For 7 crystals that contain oxygen we calculated the band gap and density with PBE+rVV10L, using VASP 6.6.1, and the results are collected in the table below.

| crystal | band gap (eV) | density (g/cm³) |
|---|---|---|
| Al2O3 (R-3c) | 5.9 | 3.891 |
| La2LuAlO6 (R3) | 4.0 | 6.823 |
| SrTiO3 (cubic perovskite) | 1.8 | 5.016 |
| PbTiO3 (cubic perovskite) | 1.6 | 8.181 |
| IrTeO (P3m1) | 0.0 | 10.932 |
| SrCaHfRuO6 (I-4) | 0.0 | 6.608 |
| PtTeO (P3m1) | 0.0 | 11.303 |

As a rule, though not in every case, the crystals with a higher density are those with a smaller band gap. PbTiO3 and SrCaHfRuO6 run against this tendency. Although the density of PbTiO3 is higher, 8.181 g/cm³ as against 6.608 g/cm³, its band gap (1.6 eV) is larger than that of SrCaHfRuO6 (0.0 eV).